The electron affinity, ionisation energy and mean nearest-neighbour distance of films with (110) faces

Listed are 12 films with (110) faces with their electron affinity, ionisation energy and mean nearest-neighbour distance, each calculated with PBE in GPAW.

```
crystal	crystal structure	film	electron affinity (eV)	ionisation energy (eV)	mean nearest-neighbour distance (Å)
Zn3TeSe2(110)	–	12 Å, Te at the surface	3.781	5.1	2.47
Lu3Zn2AuSn3(110)	–	7 Å, Zn at the surface	3.965	4.1	2.84
SiSe2(110)	I-42d	8.0 Å	4.310	6.2	2.23
CdTe(110)	zinc blende	11.7 Å	4.048	5.3	2.82
Na2S(110)	antifluorite	9.3 Å	2.289	4.6	2.77
NaCl(110)	rock salt	18.1 Å	1.936	6.3	2.79
CsKSnCl6(110)	F-43m	3.7 Å	4.071	7.1	2.67
KCl(110)	rock salt	11.3 Å	1.476	5.8	3.11
MgSe(110)	zinc blende	4.2 Å	3.313	6.4	2.51
YScInN3(110)	I4mm	7.1 Å	2.941	3.7	2.25
HfGeTe4(110)	Cmc2_1	7.7 Å	4.293	4.8	2.73
CdSe(110)	zinc blende	11.0 Å	4.489	5.7	2.64
```

- Of the crystals listed, CsKSnCl6(110) has the highest ionisation energy, at 7.1 eV, and YScInN3(110) the lowest ionisation energy, at 3.7 eV.
- No evident pattern links the ionisation energy to the electron affinity among these crystals.
- For the 3 crystals that contain chlorine, the ionisation energy averages 6.4 eV. The remaining crystals average 5.1 eV.